Mean nearest-neighbour distance and formation energy were calculated for 12 crystals of space group Pm with SevenNet-0 in SevenNet and are collected below. Mean atomic mass: taken from the formula, not computed.

| crystal | mean atomic mass (u) | mean nearest-neighbour distance (Å) | formation energy (eV/atom) |
|---|---|---|---|
| AlW2Mo3 | 113.8 | 2.6998 | -0.07 |
| AlIn3N4 | 53.4 | 2.0434 | -0.27 |
| Bi2Sb2Te3Se3 | 128.1 | 2.9030 | -0.27 |
| SiGe5N8 | 35.9 | 1.8189 | -0.28 |
| NiPtGe | 108.8 | 2.4125 | -0.37 |
| Ni4Si3Ge | 49.0 | 2.3121 | -0.45 |
| CoNi3Si4 | 43.4 | 2.2942 | -0.54 |
| Ni3RuSi4 | 48.7 | 2.3361 | -0.56 |
| Ni3IrSi4 | 60.1 | 2.3332 | -0.58 |
| NiRu3Si4 | 59.3 | 2.4238 | -0.62 |
| CaZnCd2O4 | 49.3 | 2.1185 | -1.58 |
| K2La2SiC3O12 | 30.6 | 1.6178 | -2.27 |

The largest mean nearest-neighbour distance belongs to Bi2Sb2Te3Se3 (2.9030 Å) and the smallest to K2La2SiC3O12 (1.6178 Å). Crystals with a higher mean atomic mass mostly have a larger mean nearest-neighbour distance as well. Exception: AlIn3N4 has the higher mean atomic mass (53.4 u vs 48.7 u for Ni3RuSi4), but its mean nearest-neighbour distance is smaller (2.0434 Å vs 2.3361 Å).